Computed electron affinity and mean nearest-neighbour distance of sheets that contain selenium

The table lists the electron affinity and mean nearest-neighbour distance of 11 sheets that contain selenium, calculated with LDA in GPAW 26.7.0.

```
crystal	form	electron affinity (eV)	mean nearest-neighbour distance (Å)
Ge4Se3S	single layer	3.553	2.4598
Ga2TeSe	2 layers	4.075	2.4776
GeSnSe2	single layer	4.140	2.5823
WMo3Se2S6	single layer	4.140	2.3941
Mo2SeS3	single layer	4.188	2.3925
Pt2SnSe4S2	single layer	4.476	2.4368
Bi2Te2Se	2 layers	4.867	3.0169
ZrHfSe4	single layer	5.362	2.6361
GeSnSe4	single layer	5.712	2.5704
HfSn2Se5S	single layer	5.771	2.6143
Ti2SeS3	single layer	6.090	2.3829
```

The electron affinity ranges from 3.553 eV for Ge4Se3S to 6.090 eV for Ti2SeS3. Sorting by electron affinity does not produce any recognizable order in the mean nearest-neighbour distance.